**Crystals with the Heusler structure: computed shear modulus, lattice parameter a and elastic constant C11**

For 12 crystals with the Heusler structure, shear modulus, lattice parameter a and elastic constant C11 were calculated with MACE-MPA-0 in MACE 0.3.16. The table sums up what came out.

```
crystal  shear modulus (GPa)  a (Å)  C11 (GPa)
MnCo2Si                  105   5.61      269.1
Ni2CuSn                   28   5.97      153.3
MnMo2Si                   44   5.99      242.1
Al2NiW                    41   6.00      215.7
MnNi2Sb                   27   6.09      140.6
MgInNi2                   43   6.19      130.1
NbNiMo2                   34   6.22      241.9
LiMg2Ag                   23   6.67       55.8
LuMgZn2                   37   6.77       95.6
Li2LaCd                    9   7.22       35.6
PrMgCd2                   23   7.37       69.3
Ac2ZnSn                   12   8.05       46.8
```

Of all the crystals listed, MnCo2Si has the highest elastic constant C11 (269.1 GPa) and Li2LaCd the lowest (35.6 GPa). In most cases a larger lattice parameter a goes along with a lower elastic constant C11.

The trend breaks for NbNiMo2 and Ni2CuSn. With 6.22 Å against 5.97 Å, the lattice parameter a of NbNiMo2 is larger, while its elastic constant C11 of 241.9 GPa is higher than the 153.3 GPa of Ni2CuSn. Taking the 3 crystals that contain manganese as one group, their mean elastic constant C11 is 217.3 GPa, while the rest of the table averages 116.0 GPa.